**A table of density of states near the Fermi level and work function for films that contain carbon**

Using SIESTA 5.4.2 with WC, the density of states near the Fermi level and work function were calculated for 9 films that contain carbon, and the table below gives the values. Before these calculations, all structures were relaxed with PBEsol.

| crystal | crystal structure | film | DOS within 0.2 eV of the Fermi level (states/eV per atom) | work function (eV) |
|---|---|---|---|---|
| NbVC(11-20) | P3m1 | 6.0 Å | 0.93 | 3.0 |
| ZrWC2(11-20) | P-6m2 | 9.1 Å | 0.60 | 3.0 |
| TaVC(11-20) | P3m1 | 7.5 Å | 0.76 | 3.2 |
| TaNbC2(11-20) | R-3m | 7.9 Å | 0.48 | 3.8 |
| WMoC(11-20) | P3m1 | 7.6 Å | 0.70 | 4.0 |
| TaC(110) | zinc blende | 8.5 Å | 0.34 | 4.0 |
| ZrTa2C3(10-10) | P-3m1 | 11.0 Å | 0.28 | 4.1 |
| Si3C(11-20) | R3m | 8.3 Å | 0.29 | 4.6 |
| Si5C(100) | Imm2 | 5.3 Å | 0.55 | 5.0 |

Where the work function is larger, the density of states near the Fermi level is mostly lower. Compared with TaC(110), Si5C(100) has the larger work function (5.0 eV against 4.0 eV). Even so, its density of states near the Fermi level is higher: 0.55 states/eV per atom against 0.34 states/eV per atom.